Calculated mean nearest-neighbour distance and density of crystals of two elements

Calculations with LDA in GPAW 26.7.0 gave the mean nearest-neighbour distance and density of the 12 crystals of two elements shown below. The mean atomic mass follows directly from each formula and is not a calculated quantity.

| crystal | mean atomic mass (u) | mean nearest-neighbour distance (Å) | density (g/cm³) |
|---|---|---|---|
| SnPb3 (Cu3Au type) | 185.1 | 3.415 | 10.912 |
| LaBi (rock salt) | 173.9 | 3.251 | 8.405 |
| SnTe (R3m) | 123.2 | 3.105 | 6.803 |
| IrMo7 (Pm-3) | 108.0 | 2.536 | 11.982 |
| NbPd2 (Immm) | 101.9 | 2.754 | 11.381 |
| Pd2Ge (P-62m) | 95.2 | 2.492 | 11.012 |
| SiTe2 (Ibam) | 94.4 | 2.517 | 5.073 |
| GaFe (CsCl type) | 62.8 | 2.456 | 9.147 |
| SnO2 (P6_222) | 50.2 | 1.907 | 3.818 |
| Si7Sn (Pmm2) | 39.4 | 2.364 | 3.091 |
| TiS2 (Fd-3m) | 37.3 | 2.387 | 3.475 |
| Si7C (Pmm2) | 26.1 | 2.121 | 2.566 |

Where the mean nearest-neighbour distance is larger, the mean atomic mass is mostly higher too. TiS2 and SnO2 depart from this. TiS2 has the larger mean nearest-neighbour distance (2.387 Å against 1.907 Å), yet its mean atomic mass is lower (37.3 u against 50.2 u). The mean nearest-neighbour distance ranges from 1.907 Å for SnO2 to 3.415 Å for SnPb3.